For each of 12 crystals that contain chlorine, the following table gives the density and band gap as calculated with PBE in GPAW. As is usual for PBE, the calculated band gaps tend to be smaller than measured ones.

| crystal | density (g/cm³) | band gap (eV) |
|---|---|---|
| K2ICl (P4/mmm) | 2.49 | 4.224 |
| Cd4BiAsCl2 (P3m1) | 5.00 | 0.000 |
| KLaBr2Cl2 (R3m) | 3.35 | 3.623 |
| GaHgS2Cl (P2/m) | 4.90 | 0.575 |
| K2Au2I3Cl3 (Fmm2) | 4.19 | 0.529 |
| Na4AgCl5 (Immm) | 2.76 | 2.674 |
| Rb2HCl (P4/mbm) | 2.90 | 3.306 |
| Rb2WCl2F4 (P4/mmm) | 4.07 | 0.000 |
| Na6CdCl8 (Fm-3m) | 2.41 | 4.121 |
| K2SnCl6 (P2_1/c) | 2.45 | 2.900 |
| AgCl (rock salt) | 5.41 | 0.901 |
| Cd2PCl (P3m1) | 4.14 | 0.000 |

With 5.41 g/cm³, AgCl shows the highest density in the table, while the lowest density, 2.41 g/cm³, belongs to Na6CdCl8. Moving to entries with a higher density, one usually finds that the band gap is smaller. An exception is AgCl: its density (5.41 g/cm³) is higher than that of Rb2WCl2F4 (4.07 g/cm³), yet its band gap, 0.901 eV, is larger than that of Rb2WCl2F4 (0.000 eV).